This table collects the distance to the site's neighbours and change in volume per atom of 9 point defects in crystals that contain tellurium. Each value was calculated in UPET 0.3.1 with PET-OMat-S.

```
crystal,crystal structure,defect,mean distance to neighbours (Å),change in volume (%)
MgCd3Te4,R3m,"In-doped, cell of 32 atoms",2.89,0.67
LaAsTe,Pnma,12.5% Se,2.72,0.48
CuAgHgSnTe4,I-4,"Mg-doped, cell of 40 atoms",2.81,1.78
Ni3TeO6,R3,"Fe-doped, cell of 40 atoms",2.16,0.66
SnPbTe2,R-3m,25% Sb,3.18,-1.72
AlAgTe2,I-42d,"As-doped, cell of 32 atoms",2.50,-1.52
TaTeF2,P4/mmm,"Br-doped, cell of 32 atoms",2.75,-0.26
Hg5Te4S,R3m,25% Cl,2.90,0.20
InTe,rock salt,"Bi-doped, cell of 32 atoms",3.17,1.24
```

Of all entries, SnPbTe2 with 25% Sb shows the largest distance to the site's neighbours and Fe-doped Ni3TeO6 the smallest, with values of 3.18 Å and 2.16 Å. The change in volume per atom and the distance to the site's neighbours show no clear relation in this table.